Listed below are the band gap, effective hole mass and effective electron mass of 9 crystals of three elements, as calculated with PBEsol in SIESTA 5.4.2. All calculations start from structures relaxed beforehand with PBE. The column with the mean atomic mass needs no calculation, since the formula alone determines it.

```
crystal,structure,band gap (eV),hole mass (mₑ),electron mass (mₑ),mean atomic mass (u)
Lu4S5O,Cm,1.68,0.459,0.45,87.62
LuYO3,P3m1,4.05,0.856,0.46,62.37
Zr3HfS8,I-42m,0.82,0.419,0.24,59.05
Ga5InN6,R3,1.22,0.368,0.12,45.62
CuBS2,I-42d,1.74,0.680,0.42,34.62
Sc3InO6,Cm,3.25,2.598,0.56,34.57
Mg5Zn2O7,I4/mmm,2.40,0.859,0.29,26.02
ScAlO3,cubic perovskite,1.43,0.647,0.61,23.99
Si2N2O,Cmc2_1,4.93,2.342,0.60,20.04
```

Of all crystals here, Ga5InN6 comes out with the smallest effective hole mass, 0.368 mₑ. At the other end is Sc3InO6, with 2.598 mₑ. In most cases, the crystal with the larger effective hole mass also has the larger band gap.

This does not hold for Zr3HfS8 and Ga5InN6. The effective hole mass of Zr3HfS8 is larger (0.419 mₑ against 0.368 mₑ), but its band gap of 0.82 eV is smaller than the 1.22 eV of Ga5InN6. A similar effective hole mass does not guarantee a similar band gap. LuYO3 and Mg5Zn2O7 have 0.856 mₑ and 0.859 mₑ, but 4.05 eV and 2.40 eV. The mean effective hole mass is 1.294 mₑ for the 6 crystals that contain oxygen and 0.489 mₑ for all others.